## Table of crystals of space group I4/mcm with their mean nearest-neighbour distance and density of states near the Fermi level

Calculations with PBE, run in CP2K, provide the mean nearest-neighbour distance and density of states near the Fermi level of the 15 crystals of space group I4/mcm in the table below.

```
crystal  mean nearest-neighbour distance (Å)  DOS within 0.2 eV of the Fermi level (states/eV per atom)
Sc2Co                                   2.71                                                      1.236
Zr2Ni                                   2.71                                                      1.076
Ta2Ni                                   2.57                                                      0.991
Mn2B                                    2.13                                                      0.880
Ta2Co                                   2.57                                                      0.872
CaOsS3                                  2.51                                                      0.693
CaOsSe3                                 2.65                                                      0.689
Ni2B                                    2.13                                                      0.636
InP                                     2.76                                                      0.600
CaOsO3                                  2.06                                                      0.595
Ta2Si                                   2.61                                                      0.558
MnGe2                                   2.58                                                      0.509
In2Ag                                   2.97                                                      0.412
Pd2B                                    2.35                                                      0.405
Hf2Si                                   2.73                                                      0.378
```

The data give no clear link between the mean nearest-neighbour distance and the density of states near the Fermi level. Of all entries, In2Ag has the largest mean nearest-neighbour distance, at 2.97 Å, and CaOsO3 the smallest mean nearest-neighbour distance, at 2.06 Å. In2Ag and Pd2B have nearly the same density of states near the Fermi level (0.412 states/eV per atom and 0.405 states/eV per atom) but clearly different mean nearest-neighbour distances (2.97 Å and 2.35 Å). In the series CaOsO3 2.06 Å, CaOsS3 2.51 Å, CaOsSe3 2.65 Å, only one element changes, moving down its group, and the mean nearest-neighbour distance increases at every step.